Using r2SCAN calculations run in VASP 6.6.1, the band gaps were determined for 13 crystals that contain oxygen. The results are shown below. All structures entering these calculations had previously been relaxed with PBE. The mean atomic mass listed in the table is obtained from the formula, not from the calculations.

| crystal | band gap (eV) | mean atomic mass (u) |
|---|---|---|
| Li2HIO (Pnma) | 4.94 | 31.56 |
| GeC2O6 (C222) | 4.61 | 21.41 |
| ScAl2InO6 (R3) | 4.26 | 30.97 |
| Ba3SrI4O2 (Cm) | 3.54 | 103.92 |
| BaTiO3 (C222_1) | 2.57 | 46.64 |
| CsZr2BiO6 (P4/mmm) | 2.33 | 62.03 |
| ZnSn2PbO4 (I4mm) | 1.63 | 71.75 |
| WO3 (P-42_1m) | 1.50 | 57.96 |
| La3FeO6 (P3m1) | 1.39 | 56.86 |
| Rh2O3 (R-3c) | 0.90 | 50.76 |
| LuAlFeO4 (R3m) | 0.00 | 45.97 |
| In2CuSnO6 (P-6m2) | 0.00 | 50.79 |
| Ti4AlInO2 (P-6m2) | 0.00 | 45.66 |

Here the band gap varies without any evident dependence on the mean atomic mass. The mean atomic mass is nearly identical for BaTiO3 and LuAlFeO4, at 46.64 u and 45.97 u, but their band gap differs markedly, being 2.57 eV and 0.00 eV respectively.